The table below lists lattice parameter a, Debye temperature and formation energy for 7 crystals of space group Imma that contain sulfur. All values were calculated at the PET-OMat-S level with UPET 0.3.1.

```
crystal   a (Å)  elastic Debye temperature (K)  formation energy (eV/atom)
CaTi2S4   7.330                          387.9                      -1.405
CrAlCdS4  7.275                          351.4                      -0.839
TiSnS4    6.973                          309.8                      -0.771
WSnS4     6.697                          246.2                      -0.426
PdWS4     6.562                          203.2                      -0.292
PdReS4    6.310                          233.4                      -0.201
GeSeS     7.051                          266.2                      -0.145
```

The formation energy and the Debye temperature broadly move in opposite directions: a higher formation energy usually comes with a lower Debye temperature. GeSeS and PdWS4 do not follow this tendency. GeSeS has the higher formation energy (-0.145 eV/atom against -0.292 eV/atom), but its Debye temperature (266.2 K) is higher than that of PdWS4 (203.2 K). Of the crystals listed, GeSeS has the highest formation energy, at -0.145 eV/atom, and CaTi2S4 the lowest, at -1.405 eV/atom.